Listed here are 10 crystals of four elements together with their formation energy, band gap and maximum zone-centre phonon frequency without LO shift, each obtained from a PBE calculation in VASP 6.6.1.

<table>
<tr><th>crystal</th><th>formation energy (eV/atom)</th><th>band gap (eV)</th><th>max. phonon at Γ, no LO shift (cm⁻¹)</th></tr>
<tr><td>SnPbTeS (P4/mmm)</td><td>-0.306</td><td>0.0</td><td>98.7</td></tr>
<tr><td>Zn2PbSe2S (P-3m1)</td><td>-0.424</td><td>0.0</td><td>212.5</td></tr>
<tr><td>Mo4BP2C (P-3m1)</td><td>-0.310</td><td>0.0</td><td>625.9</td></tr>
<tr><td>ZnHg2SeS2 (P3m1)</td><td>-0.305</td><td>0.0</td><td>272.6</td></tr>
<tr><td>Y2ScAlN4 (R-3m)</td><td>-1.500</td><td>0.3</td><td>626.6</td></tr>
<tr><td>SrHgPBr (Pmm2)</td><td>-0.887</td><td>0.9</td><td>328.8</td></tr>
<tr><td>YTi2AgO6 (I-42m)</td><td>-2.674</td><td>1.5</td><td>771.6</td></tr>
<tr><td>YMgGaO4 (I4mm)</td><td>-2.430</td><td>3.0</td><td>747.9</td></tr>
<tr><td>Li2NbPO6 (R3)</td><td>-2.276</td><td>3.1</td><td>775.5</td></tr>
<tr><td>BaSrHf2O6 (I-42m)</td><td>-3.382</td><td>3.8</td><td>777.0</td></tr>
</table>

There is a broad tendency for the maximum zone-centre phonon frequency without LO shift to follow the band gap, so that a larger band gap mostly comes with a higher maximum zone-centre phonon frequency without LO shift. Among the crystals that break the pattern are SrHgPBr and Mo4BP2C, where a larger band gap for SrHgPBr (0.9 eV against 0.0 eV) goes with a lower maximum zone-centre phonon frequency without LO shift (328.8 cm⁻¹ against 625.9 cm⁻¹). Band gaps calculated with PBE are usually smaller than measured ones.